# Maximum gap near the Fermi level and maximum atomic spin moment of point defects in crystals that contain copper

The table covers 14 point defects in crystals that contain copper. Its columns give the maximum gap near the Fermi level and maximum atomic spin moment, computed with PBEsol in GPAW.

```
crystal,crystal structure,defect,max. gap near the Fermi level (eV),max. spin moment of an atom (μB)
AlCuSe2,I-42d,"Cu-on-Al antisite, cell of 32 atoms",0.916,0.00
Ba2CuClO2,R-3m,"Cd-doped, cell of 24 atoms",1.296,0.12
Cu3AgI4,P-43m,"Cd-doped, cell of 32 atoms",0.743,0.17
LaCuO2,R-3m,"La vacancy, cell of 31 atoms",2.408,0.21
NbCu3S4,P-43m,"Cu-on-Nb antisite, cell of 32 atoms",1.135,0.25
InCuO2,R-3m,"O interstitial, cell of 29 atoms",0.209,0.36
VCu3Se4,P-43m,"Pb-doped, cell of 32 atoms",0.586,0.37
Sr2CuTeO6,I4/m,8.33% N,0.817,0.61
Na2CuF4,P2_1/c,"F vacancy (3-fold site), cell of 27 atoms",1.812,0.65
ScAlCu2O4,P2/m,"Cu-on-Al antisite, cell of 32 atoms",1.707,0.69
CuBr,zinc blende,"Ni-doped, cell of 32 atoms",0.231,0.73
TaCu3S4,P-43m,"Co-doped, cell of 32 atoms",0.974,1.51
CuCrO2,C2/m,"Sc-doped, cell of 32 atoms",1.160,2.58
CrCuS2,R3m,"S-on-Cu antisite, +3% biaxial strain in the (0001) plane, cell of 28 atoms",0.200,2.70
```

Sorting by maximum atomic spin moment does not sort by maximum gap near the Fermi level. In this set they seem unrelated. The largest maximum gap near the Fermi level belongs to the La vacancy in LaCuO2, with 2.408 eV. The smallest maximum gap near the Fermi level belongs to the S-on-Cu antisite in CrCuS2, with 0.200 eV.